Calculated values of work function, mean nearest-neighbour distance, surface energy and density of states near the Fermi level for films with (110) faces

We calculated the work function, mean nearest-neighbour distance, surface energy and density of states near the Fermi level of 9 films with (110) faces with PBEsol, running GPAW 26.7.0, and the values are set out in the table below.

| crystal | crystal structure | film | work function (eV) | mean nearest-neighbour distance (Å) | surface energy (J/m²) | DOS within 0.2 eV of the Fermi level (states/eV per atom) |
|---|---|---|---|---|---|---|
| PbBi(110) | P4/mmm | 7.3 Å | 4.01 | 3.37 | 0.454 | 0.58 |
| Sn(110) | I4_1/amd | 12.4 Å | 4.43 | 3.00 | 0.665 | 0.57 |
| Li2TlCd(110) | F-43m | 7.1 Å | 3.97 | 2.87 | 0.719 | 0.39 |
| NbW(110) | Cmme | 9.2 Å | 4.05 | 2.63 | 3.262 | 0.95 |
| TiNbGe4(110) | F222 | 8.6 Å | 4.15 | 2.58 | 2.017 | 0.67 |
| AlRu(110) | CsCl type | 4.2 Å | 4.80 | 2.57 | 2.643 | 1.53 |
| FeNi2Pt(110) | Pmmm | 6.3 Å | 5.25 | 2.49 | 2.068 | 1.01 |
| Fe(110) | bcc | 11.9 Å | 4.96 | 2.42 | 2.874 | 1.06 |
| FeCo2Si(110) | Heusler | 5.9 Å | 4.94 | 2.37 | 2.251 | 0.76 |

The largest mean nearest-neighbour distance in the table was that of PbBi(110), 3.37 Å, and the smallest was that of FeCo2Si(110), 2.37 Å. Where the mean nearest-neighbour distance was larger, the work function was mostly smaller. This did not hold for Sn(110) and NbW(110). The mean nearest-neighbour distance of Sn(110) was larger (3.00 Å against 2.63 Å), while its work function was larger (4.43 eV against 4.05 eV).